**A table of calculated volume per atom, formation energy and lattice parameter c for crystals of space group Pbam that contain bismuth**

Using VASP 6.6.1 and PBE, we determined the volume per atom, formation energy and lattice parameter c of 8 crystals of space group Pbam that contain bismuth. The table summarizes these results. The column for mean atomic mass followed from the composition alone and did not depend on the calculations.

```
crystal       volume per atom (Å³)  mean atomic mass (u)  formation energy (eV/atom)  c (Å)
Ca3Ni4Bi8                    24.83                   135                      -0.304  4.047
Ba3Mn4Bi6Sb2                 31.96                   142                      -0.149  4.122
Ca5V2Bi6                     31.52                   120                      -0.402  4.613
Ca3Ni2Pd2Bi8                 25.77                   141                      -0.416  4.236
Ca5Mn2Bi6                    31.47                   120                      -0.458  4.620
Ho3Ni4Bi8                    24.23                   160                      -0.329  4.026
La2CoNiBi                    23.83                   121                      -0.444  4.174
Sm5Fe2Bi6                    29.77                   163                      -0.466  4.413
```

The formation energy tended to fall as the lattice parameter c rose. The tendency did not hold for Ba3Mn4Bi6Sb2 compared with Ho3Ni4Bi8: with a larger lattice parameter c (4.122 Å against 4.026 Å), Ba3Mn4Bi6Sb2 had a higher formation energy, -0.149 eV/atom against -0.329 eV/atom. The extremes of the lattice parameter c were 4.620 Å for Ca5Mn2Bi6 and 4.026 Å for Ho3Ni4Bi8.